## Crystals of space group P-4m2: volumes per atom

Calculated volumes per atom for 11 crystals of space group P-4m2. Method: PBE. Code: VASP 6.6.1. Mean atomic mass is not a calculated result. It follows from the formula.

```
crystal,volume per atom (Å³),mean atomic mass (u)
NbI2N,24.4,90
AgBr2,33.3,89
Sc2GaP3,17.6,42
MgSc2Br,26.4,49
Nb2PdSe4,19.2,87
Al2W3,17.0,121
Pt3Ge2,17.0,146
ZrPd3Ge2,18.3,93
HfSnO4,11.6,60
As2Se,23.1,76
Ta2GeO,18.5,113
```

Volume per atom runs from 11.6 Å³ for HfSnO4 up to 33.3 Å³ for AgBr2. In this table, mean atomic mass does not track volume per atom in any visible way.